## Calculated volumes per atom of crystals that contain carbon

This table lists the volumes per atom of 12 crystals that contain carbon, which I calculated with SevenNet-0 in SevenNet. The mean atomic mass is not a result of the calculations. It follows directly from each formula.

| crystal | structure | mean atomic mass (u) | volume per atom (Å³) |
|---|---|---|---|
| Mg3B5C | Amm2 | 15.44 | 9.243 |
| SiC | rock salt | 20.05 | 8.320 |
| TiSiC2 | P6_3mc | 24.99 | 11.596 |
| Ti3MoSi2C6 | C2 | 30.65 | 12.119 |
| SiGe3C4 | P-43m | 36.75 | 11.759 |
| Nb2CN | Imma | 52.96 | 11.263 |
| TaVCN | P3m1 | 64.48 | 10.351 |
| ZrHfCN | R3m | 73.93 | 12.460 |
| Ta3VC4 | Cmmm | 80.23 | 10.754 |
| ZrHf6C7 | R-3m | 89.02 | 12.656 |
| Ta3AlC2 | P6_3/mmc | 98.98 | 13.409 |
| HfW3C2 | P6_3/mmc | 125.67 | 13.766 |

- I see a tendency for crystals with a larger volume per atom to have a higher mean atomic mass too, with some exceptions.
- This does not hold for Ti3MoSi2C6 and Ta3VC4: Ti3MoSi2C6 has the larger volume per atom of the two, 12.119 Å³ against 10.754 Å³, and still the lower mean atomic mass, 30.65 u against 80.23 u.
- I see the same kind of exception for TiSiC2 and TaVCN. With 11.596 Å³, TiSiC2 has a larger volume per atom than TaVCN with 10.351 Å³, but its mean atomic mass of 24.99 u is lower than the 64.48 u of TaVCN.
- In this table HfW3C2 reaches the largest volume per atom, 13.766 Å³, while SiC has the smallest volume per atom, 8.320 Å³.
- For the 3 crystals that contain hafnium, the volume per atom averages 12.961 Å³, against 10.979 Å³ for the remaining ones.